The values of defect formation energy and maximum shift of a host atom in the table come from PBEsol calculations in VASP on 12 silicon vacancies.

| crystal | crystal structure | defect | defect formation energy (eV) | max. shift of a host atom (Å) |
|---|---|---|---|---|
| ZnSiO3 | Imm2 | Si vacancy (site 2 of 2), cell of 29 atoms | 12.6 | 0.98 |
| Si | Cmcm | Si vacancy (site 2 of 2), +1% biaxial strain in the (11-20) plane, cell of 31 atoms | 3.0 | 0.70 |
| Si5C | P3m1 | Si vacancy (site 5 of 5), cell of 23 atoms | 2.1 | 0.44 |
| Si11Ge | Pmm2 | Si vacancy (site 5 of 7), cell of 23 atoms | 3.1 | 0.41 |
| PdPtSi | Amm2 | Si vacancy (next to 5 Pd and 4 Pt), cell of 35 atoms | 2.9 | 0.38 |
| MgSiN2 | P3m1 | Si vacancy, cell of 35 atoms | 7.5 | 0.35 |
| Cd3Os4Si3 | C2/m | Si vacancy (next to 2 Cd, 5 Os and 5 Si), cell of 29 atoms | 2.6 | 0.34 |
| SiGeO4 | Cmmm | Si vacancy, cell of 23 atoms | 14.3 | 0.19 |
| Ni3PdRu4Si4 | Pm | Si vacancy (next to 6 Ni, 1 Pd and 2 Ru), cell of 23 atoms | 3.6 | 0.16 |
| NdRh2Si2 | I4/mmm | Si vacancy, cell of 24 atoms | 3.5 | 0.10 |
| RuSi | CsCl type | Si vacancy, cell of 31 atoms | 1.6 | 0.08 |
| YNi2Si2 | I4/mmm | Si vacancy, cell of 24 atoms | 3.3 | 0.06 |

Of all entries, the Si vacancy in ZnSiO3 has the largest maximum shift of a host atom, at 0.98 Å, and the Si vacancy in YNi2Si2 has the smallest, at 0.06 Å. We find no clear link between the maximum shift of a host atom and the defect formation energy in this set.

The energies given are for neutral defects and for exchange of atoms with the pure elements.